### A table of crystals that contain titanium with density, mean nearest-neighbour distance and formation energy

So we have 14 crystals that contain titanium. For each, the table shows the density, mean nearest-neighbour distance and formation energy, calculated with vdW-DF2. The code was SIESTA 5.4.2.

```
crystal     structure  density (g/cm³)  mean nearest-neighbour distance (Å)  formation energy (eV/atom)
ZrTiPb2O6          Cm             7.19                                2.074                      −2.747
Ti2GeO6            C2             2.84                                1.819                      −2.713
Ba3Ti2SnO9       Pmm2             5.79                                2.165                      −3.226
Ti3VB4             Pm             4.60                                2.088                      −0.713
TiTaC2           R-3m             9.24                                2.238                      −0.829
Ti4ZnSiC2       P-6m2             4.50                                2.323                      −0.667
TiPbBr6            R3             4.61                                2.650                      −1.583
Ti8O13            R-3             3.80                                1.965                      −3.334
TiIrRu2O8        P2/m             6.91                                2.009                      −1.874
Ti4ZnGeC2       P-6m2             5.04                                2.337                      −0.679
HfTi2GeO8          Cm             5.11                                1.977                      −2.975
Ti4ZnGaC2       P-6m2             4.95                                2.344                      −0.664
BaSrHfTiO6       Pmm2             6.31                                2.162                      −3.673
Zr2HfTiSi4         Pm             6.06                                2.621                      −0.561
```

Put the mean nearest-neighbour distance next to the formation energy. Mostly, when one goes up, so does the other. Here's an exception. The mean nearest-neighbour distance of BaSrHfTiO6, 2.162 Å, is larger than the 1.819 Å of Ti2GeO6. Even so, the formation energy of BaSrHfTiO6 is lower: −3.673 eV/atom, where Ti2GeO6 has −2.713 eV/atom. Same thing with Ba3Ti2SnO9 and TiIrRu2O8. Look at mean nearest-neighbour distance first. Ba3Ti2SnO9 is at 2.165 Å and TiIrRu2O8 is at 2.009 Å, so Ba3Ti2SnO9 has the larger mean nearest-neighbour distance. Now formation energy. Ba3Ti2SnO9 is at −3.226 eV/atom and TiIrRu2O8 is at −1.874 eV/atom. So the formation energy of Ba3Ti2SnO9 is lower. Now group them. Crystals that contain oxygen: 7 of them, mean formation energy −2.935 eV/atom. All the others: mean formation energy −0.814 eV/atom.